# Computed formation energy and density for crystals that contain aluminium

For 7 crystals that contain aluminium, the formation energy and density were calculated with r2SCAN. The calculations were performed with GPAW 26.7.0, and the results are collected in the table. The mean atomic mass depends only on the chemical formula and is therefore not a result of the calculations.

| crystal | formation energy (eV/atom) | density (g/cm³) | mean atomic mass (u) |
|---|---|---|---|
| AlCuIr (Imma) | -0.267 | 12.08 | 94 |
| Zr10AlSnPb6 (P-31m) | -0.493 | 9.40 | 128 |
| AlCu (P-1) | -0.238 | 5.46 | 45 |
| LaY2AlO6 (R3) | -3.511 | 5.38 | 44 |
| AlGa4InSb6 (P3m1) | -0.225 | 5.35 | 96 |
| Al2CdS2O2 (Imma) | -1.700 | 4.35 | 37 |
| KAlAgF5 (Pmmm) | -2.967 | 3.73 | 34 |

With 12.08 g/cm³, AlCuIr has the highest density of all crystals in the table, whereas the density of KAlAgF5 is lowest, at 3.73 g/cm³. Where the density is higher, the mean atomic mass is mostly higher too. Counter to this tendency, the mean atomic mass of AlCu (45 u) is lower than that of AlGa4InSb6 (96 u), even though the density of AlCu is higher (5.46 g/cm³ vs 5.35 g/cm³). Although the densities of LaY2AlO6 and AlGa4InSb6 are almost equal, at 5.38 g/cm³ and 5.35 g/cm³, their mean atomic masses are clearly different, at 44 u and 96 u.